**Table of effective hole mass, effective electron mass and minimum direct gap for crystals that contain lithium**

We calculate the effective hole mass, effective electron mass and minimum direct gap of 6 crystals that contain lithium with LDA in VASP 6.6.1, and the table below gives the results. The crystal structures come from an earlier relaxation with r2SCAN. We take the mean atomic mass from the formula, not from the calculations.

| crystal | mean atomic mass (u) | hole mass (mₑ) | electron mass (mₑ) | minimum direct gap (eV) |
|---|---|---|---|---|
| NaLiY2Te4 (Cm) | 90 | 0.3 | 0.411 | 1.0 |
| NaLiY2Se4 (Cm) | 65 | 0.4 | 0.442 | 1.4 |
| LiGaSe2 (I-42d) | 59 | 0.4 | 0.226 | 2.0 |
| NaLiY2S4 (Cm) | 42 | 0.5 | 0.483 | 1.7 |
| LiTaO3 (R-3) | 47 | 1.7 | 2.723 | 4.4 |
| LiBiO3 (R-3) | 53 | 2.8 | 0.353 | 1.5 |

The effective hole mass ranges from 0.3 mₑ for NaLiY2Te4 to 2.8 mₑ for LiBiO3. The mean atomic mass tends to fall as the effective hole mass rises: where the effective hole mass is larger, the mean atomic mass is mostly lower. LiBiO3 and NaLiY2S4 go against this tendency. The effective hole mass of LiBiO3 is larger (2.8 mₑ against 0.5 mₑ), yet its mean atomic mass is higher (53 u against 42 u).

Calculations of this kind do not show whether all of these crystals can be made, and some exist only on paper.